Table of density, formation energy and volume per atom: crystals that contain molybdenum

The table gives density, formation energy and volume per atom for 8 crystals that contain molybdenum, calculated with LDA in SIESTA. The mean atomic mass is not a calculated result but follows from the formula.

```
crystal	density (g/cm³)	mean atomic mass (u)	formation energy (eV/atom)	volume per atom (Å³)
Mo2TeS3 (Imm2)	6.00	69	-0.92	19.2
AlMo (R-3m)	6.79	61	0.00	15.0
TiMo3Se8 (Pmm2)	6.83	81	-0.79	19.6
NbWMo2Se8 (Pmm2)	7.65	92	-0.70	19.9
WMo2SnTe8 (P3m1)	8.25	126	-0.08	25.4
ReWMo2Se8 (Pmm2)	8.52	99	-0.53	19.4
TaMoTe4 (P-6m2)	8.75	131	-0.24	24.9
ZrTa2Nb2MoN6 (P-6)	10.09	68	-1.71	11.2
```

The largest volume per atom is that of WMo2SnTe8, at 25.4 Å³, and the smallest is that of ZrTa2Nb2MoN6, at 11.2 Å³. Crystals with a higher mean atomic mass mostly have a larger volume per atom as well. ReWMo2Se8 and TiMo3Se8 go against this tendency. The mean atomic mass of ReWMo2Se8 is 99 u and that of TiMo3Se8 is 81 u, but the volume per atom of ReWMo2Se8, 19.4 Å³, is smaller than that of TiMo3Se8, 19.6 Å³. The mean atomic mass hardly separates Mo2TeS3 (69 u) from ZrTa2Nb2MoN6 (68 u). Their volumes per atom, 19.2 Å³ and 11.2 Å³, are clearly apart.